**The maximum gap near the Fermi level and maximum atomic spin moment of point defects in crystals that contain oxygen**

The table lists the maximum gap near the Fermi level and maximum atomic spin moment of 9 point defects in crystals that contain oxygen. All values were calculated with LDA in CP2K 2026.2. The crystal structures had been relaxed with r2SCAN before these calculations.

```
crystal     crystal structure                                      defect  max. gap near the Fermi level (eV)  max. spin moment of an atom (μB)
AlBO3                    R-3c                  Ni-doped, cell of 40 atoms                                4.14                               0.8
LaAlO3                   Imma                                    12.5% Zn                                3.41                               0.1
Rb2MoO4                  C2/m                   N-doped, cell of 28 atoms                                3.06                               0.8
CaGe2O5                   P-1                  Ga-doped, cell of 32 atoms                                2.72                               0.3
ZrO2                   P2_1/c                  Mo-doped, cell of 24 atoms                                2.55                               0.0
MgV2O6                   C2/m   O vacancy (2-fold site), cell of 26 atoms                                1.87                               1.9
Ti2SnPb3O9               P4mm  Ti vacancy (site 2 of 2), cell of 29 atoms                                1.59                               0.0
PbTiO3                   P4mm                  As-doped, cell of 30 atoms                                0.73                               0.5
CrGaO3                    R3c                 O vacancy, cell of 39 atoms                                0.51                               3.1
```

For these crystals, the maximum atomic spin moment and the maximum gap near the Fermi level appear unrelated. The maximum gap near the Fermi level is largest for Ni-doped AlBO3, with 4.14 eV. It is smallest for the O vacancy in CrGaO3, with 0.51 eV.